## Crystals of two elements: elastic constant C12, elastic constant C13 and minimum optical phonon frequency

Listed below are 14 crystals of two elements with their elastic constant C12, elastic constant C13 and minimum optical phonon frequency, as obtained from PET-OMat-S+D3(BJ) calculations in UPET. The mean atomic mass listed in the table follows from the formula of each crystal rather than from the computed results.

```
crystal  structure  mean atomic mass (u)  C12 (GPa)  C13 (GPa)  min. optical phonon at Γ (cm⁻¹)
HfO2      P4_2/nmc                 70.16      228.7         58                             77.9
ZrO2      P4_2/nmc                 41.07      212.8         60                            110.1
BN        wurtzite                 12.41      157.6         32                            459.3
AlN       wurtzite                 20.49      131.3         92                            229.5
La2O3        P-3m1                 65.16      124.6         83                            100.8
ZnO       wurtzite                 40.69      111.1        100                             96.2
Sn3N4         P31c                 58.88       79.2         65                             51.9
WS2       P6_3/mmc                 82.65       46.2         13                             22.7
SnSe2    CdI2 type                 92.22       34.3         19                            118.5
HfSe2    CdI2 type                112.14       27.6         11                             88.3
InS            R3m                 73.44       19.0         12                             44.3
InTe           R3m                121.21       18.5         13                             35.6
InTe      P6_3/mmc                121.21       18.5         12                             17.0
In2Te5        I4/m                123.95        8.8         12                             37.7
```

- At the upper end of the range of elastic constant C13 lies ZnO with 100 GPa. At the lower end lies HfSe2 with 11 GPa.
- A tendency is seen for the elastic constant C13 to be lower where the mean atomic mass is higher.
- One deviation is found for La2O3 and BN. The mean atomic mass is 65.16 u for La2O3 and 12.41 u for BN, while the elastic constant C13 is 83 GPa and 32 GPa, so the elastic constant C13 of La2O3 is higher despite its higher mean atomic mass.
- Although the mean atomic mass is almost equal for ZrO2 and ZnO, at 41.07 u and 40.69 u, the elastic constant C13 differs markedly: 60 GPa for ZrO2 against 100 GPa for ZnO.
- When the table is divided into the 4 crystals that contain oxygen and the rest, mean values of the elastic constant C13 of 75 GPa and 28 GPa are found.